### Maximum zone-centre phonon frequency without LO shift, minimum direct gap and mean nearest-neighbour distance of crystals of four elements

The maximum zone-centre phonon frequency without LO shift, minimum direct gap and mean nearest-neighbour distance given here for 6 crystals of four elements come from rVV10 calculations in the unnamed code.

```
crystal     structure  max. phonon at Γ, no LO shift (cm⁻¹)  minimum direct gap (eV)  mean nearest-neighbour distance (Å)
H2C4SN         P2_1/c                                3136.2                     2.80                                1.273
H2C11OF4          P-1                                3145.2                     1.93                                1.292
Hf2Sn2SeS7       P3m1                                 331.2                     1.09                                2.609
Zr2Sn2SeS7       P3m1                                 328.3                     1.07                                2.620
SrPbPCl          Pmm2                                 265.1                     1.04                                2.776
SrPbPBr          Pmm2                                 267.0                     1.01                                2.848
```

Of these crystals, H2C4SN has the largest minimum direct gap, at 2.80 eV, and SrPbPBr the smallest minimum direct gap, at 1.01 eV. Without exception, the order of mean nearest-neighbour distance runs opposite to that of minimum direct gap.